**Maximum zone-centre phonon frequency without LO shift, volume per atom and formation energy of crystals that contain cobalt**

For 7 crystals that contain cobalt, the maximum zone-centre phonon frequency without LO shift, volume per atom and formation energy were calculated with SevenNet-l3i5 using SevenNet 0.13.0, and the results are collected in the table below. The mean atomic mass is not a calculated result but follows directly from the chemical formula.

| crystal | structure | mean atomic mass (u) | max. phonon at Γ, no LO shift (cm⁻¹) | volume per atom (Å³) | formation energy (eV/atom) |
|---|---|---|---|---|---|
| Al4CoRhIr2 | P4/mmm | 81.8 | 407.9 | 13.25 | −0.9148 |
| HfCoBi | half-Heusler | 148.8 | 160.6 | 21.73 | 0.5929 |
| FeCo3Ge | Cmcm | 61.1 | 300.7 | 11.51 | −0.1840 |
| CoPt3Si4 | Pm | 94.6 | 402.0 | 14.40 | −0.6391 |
| CoNi2Ru3Si3 | I-4m2 | 62.6 | 342.6 | 13.68 | −0.0072 |
| MnCoB8 | P2/m | 20.0 | 874.2 | 7.30 | −0.2615 |
| FeCo6 | Cmcm | 58.5 | 373.6 | 11.45 | 0.0930 |

The highest formation energy in the table belongs to HfCoBi (0.5929 eV/atom). The lowest formation energy belongs to Al4CoRhIr2 (−0.9148 eV/atom). Crystals with a higher maximum zone-centre phonon frequency without LO shift tend, on the whole, to have a lower formation energy. FeCo6 and FeCo3Ge illustrate an exception: the maximum zone-centre phonon frequency without LO shift of FeCo6 (373.6 cm⁻¹) is higher than that of FeCo3Ge (300.7 cm⁻¹), but the formation energy of FeCo6 (0.0930 eV/atom) is higher than that of FeCo3Ge (−0.1840 eV/atom).